I run r2SCAN calculations in VASP 6.6.1 for 10 crystals that contain oxygen, and the table shows the resulting net spin moments per atom. The structures come from an earlier relaxation with PBEsol, not with the method used here. The mean atomic mass is taken from the formula, not from the calculations.

| crystal | structure | net moment per atom (μB) | mean atomic mass (u) |
|---|---|---|---|
| MgCr2O4 | spinel | 0.857 | 27.5 |
| VO2 | C2/m | 0.333 | 27.6 |
| VCr2O6 | P-42_1m | 0.556 | 27.9 |
| MgCoO2 | R-3m | 0.750 | 28.8 |
| TiNbV2O8 | Immm | 0.250 | 30.9 |
| CuCrO2 | C2/m | 0.000 | 36.9 |
| La2AlFeO6 | R-3 | 0.249 | 45.7 |
| TiCo2BiO6 | R3 | 0.045 | 47.1 |
| La2ScFeO6 | R-3 | 0.100 | 47.5 |
| CoSnBi2O6 | R3 | 0.300 | 69.2 |

The mean atomic mass and the net spin moment per atom mostly run against each other. A higher mean atomic mass usually comes with a smaller net spin moment per atom. Against this tendency, CoSnBi2O6 has a higher mean atomic mass than CuCrO2 (69.2 u against 36.9 u) and yet a larger net spin moment per atom (0.300 μB against 0.000 μB). The net spin moment per atom ranges from 0.000 μB for CuCrO2 up to 0.857 μB for MgCr2O4.